# Worked example with crystals that contain chromium: Fermi velocity and degree of spin polarisation near the Fermi level

Here we look at 12 crystals that contain chromium. For each one, the table gives the Fermi velocity and degree of spin polarisation near the Fermi level as calculated with PBEsol using GPAW.

| crystal | structure | mean Fermi velocity (×10⁵ m/s) | degree of spin polarisation (%) |
|---|---|---|---|
| Cr2SeS | P3m1 | 3.12 | 94.82 |
| CrMoN2 | R-3m | 3.62 | 38.86 |
| VCrSiC | R3m | 2.30 | 6.06 |
| MnCrGeP | P3m1 | 2.06 | 47.50 |
| NbCrCN | R3m | 3.41 | 10.38 |
| MgCrPBr | Pmm2 | 2.80 | 100.00 |
| CrP | zinc blende | 4.45 | 17.48 |
| Zr2HfCr | Pmmm | 3.23 | 17.07 |
| CrCo2Ge | Heusler | 1.95 | 98.54 |
| CrFeNiCu | P4mm | 2.50 | 23.34 |
| CrRh3 | Cu3Au type | 4.92 | 38.72 |
| Nb2CrFe | P4/mmm | 2.82 | 14.94 |

It is worth checking whether Fermi velocity and degree of spin polarisation near the Fermi level are related. For these crystals, no clear link can be seen. Compare MgCrPBr and Nb2CrFe: their Fermi velocity is nearly the same (2.80 ×10⁵ m/s and 2.82 ×10⁵ m/s), but their degree of spin polarisation near the Fermi level differs clearly (100.00 % and 14.94 %).